Point defects in crystals that contain bismuth: change in volume per atom and distance to the site's neighbours

We calculated the change in volume per atom and distance to the site's neighbours of 13 point defects in crystals that contain bismuth with PBE+D3(BJ), using VASP, and collected the results in the table.

| crystal | crystal structure | defect | change in volume (%) | mean distance to neighbours (Å) |
|---|---|---|---|---|
| BiSb3Se6 | R3m | 4.17% Br | 1.35 | 2.9729 |
| Bi2TeSe | P3m1 | Cl-doped, cell of 36 atoms | 0.82 | 3.0024 |
| BiBr3 | P-31m | 5.56% Te | -0.16 | 3.0348 |
| Bi5SbSe6 | P3m1 | Sn-doped, cell of 36 atoms | -0.73 | 2.9871 |
| BiSbTe2Se | R3m | 14.3% Ge | -0.86 | 2.9887 |
| Bi2Sb2Se3S3 | Pm | 8.33% P | -0.90 | 2.6716 |
| BiSb5Te6 | P3m1 | S-doped, cell of 36 atoms | -0.97 | 2.7068 |
| BiSe | P-3m1 | 16.7% Sb | -1.45 | 2.9182 |
| Bi2TeSe2 | R-3m | Ge-doped, cell of 35 atoms | -1.64 | 2.8982 |
| BiSbTe2 | P3m1 | Mo-doped, cell of 36 atoms | -2.00 | 2.7840 |
| BiIO | P4/nmm | Ti-doped, cell of 24 atoms | -2.21 | 2.0220 |
| BiSb3Te4Se2 | R3m | 16.7% Mg | -2.43 | 2.8960 |
| BiI | C2/m | S-doped, cell of 24 atoms | -2.61 | 2.6146 |

As a rule, the larger the distance to the site's neighbours, the larger the change in volume per atom, though not without exceptions. An exception is Ge-doped Bi2TeSe2: its distance to the site's neighbours is larger than that of Bi2Sb2Se3S3 with 8.33% P (2.8982 Å against 2.6716 Å), yet its change in volume per atom is smaller (-1.64 % against -0.90 %). Likewise, BiBr3 with 5.56% Te has a larger distance to the site's neighbours than BiSb3Se6 with 4.17% Br (3.0348 Å and 2.9729 Å), while its change in volume per atom is smaller (-0.16 % and 1.35 %).